This table gives the surface energy and mean nearest-neighbour distance of 12 films that contain nickel as calculated with PET-OMat-S in UPET.

```
crystal         crystal structure    film  surface energy (J/m²)  mean nearest-neighbour distance (Å)
CoNiSi(100)                  Pnma   9.8 Å                   2.14                               2.2997
Al3NiPd(11-20)               P3m1   4.1 Å                   1.39                               2.4656
ZrNiSi2(100)               Pmn2_1   5.8 Å                   1.39                               2.4512
ZrAlNi(10-10)               P-62m   5.9 Å                   1.95                               2.5258
NiPd(11-20)                  R-3m   6.7 Å                   1.73                               2.5199
CoNi2Cu(110)                 P4mm   7.1 Å                   2.26                               2.4344
Ni2CuIr(110)                 Pmmm   8.4 Å                   1.92                               2.5363
Ni3Cu(100)                 I4/mmm   3.5 Å                   2.13                               2.4039
NiPdGe(100)                P4/nmm   3.6 Å                   1.37                               2.4469
CoNiPt2(110)                 Pmmm   4.4 Å                   1.68                               2.5556
Ga2NiSe4(101)               I-42m  14.8 Å                   0.40                               2.3766
ZnNiCuPt(110)                Pmm2   6.5 Å                   1.36                               2.5686
```

In these data the mean nearest-neighbour distance does not follow the surface energy in any evident way.